# Calculated density, mean nearest-neighbour distance, formation energy and density of states near the Fermi level across crystals that contain tungsten

We computed density, mean nearest-neighbour distance, formation energy and density of states near the Fermi level with r2SCAN in VASP for 12 crystals that contain tungsten, and the table gives the results.

```
crystal,structure,density (g/cm³),mean nearest-neighbour distance (Å),formation energy (eV/atom),DOS within 0.2 eV of the Fermi level (states/eV per atom)
Ta2WN3,P-6,14.5,2.0723,-0.901,0.365
TiWC,R3m,10.7,2.1082,-0.433,0.655
WMoAsP3,Cm,8.1,2.3052,-0.397,0.165
VWPC,R3m,9.5,2.1833,-0.333,0.485
HfWSi4,Cmmm,9.0,2.6694,-0.252,0.299
W2MoSi4Ge2,C2/m,9.5,2.5951,-0.205,0.085
AlWMo2,P4_2/mmc,11.0,2.5482,-0.202,0.426
NbWSi4,Amm2,7.6,2.5903,-0.110,0.524
WMoSiGe,Pmm2,10.3,2.5290,-0.014,0.341
ZrWGe2,P-6m2,9.4,2.5713,0.014,0.854
TaNb2AlW4,P4/mmm,14.1,2.7745,0.046,0.775
PtW2,fluorite,16.9,2.6208,0.916,1.204
```

For the mean nearest-neighbour distance, the extremes are TaNb2AlW4 (2.7745 Å) and Ta2WN3 (2.0723 Å). There is a clear tendency in the table for a larger mean nearest-neighbour distance to come with a higher formation energy. The tendency does not hold for HfWSi4 and WMoSiGe. The mean nearest-neighbour distance is 2.6694 Å for HfWSi4 and 2.5290 Å for WMoSiGe, while the formation energy is -0.252 eV/atom and -0.014 eV/atom respectively, so the formation energy of HfWSi4 is lower.

Not every crystal in this list is known to be makeable, and some exist only on paper. Calculations of this kind cannot settle that.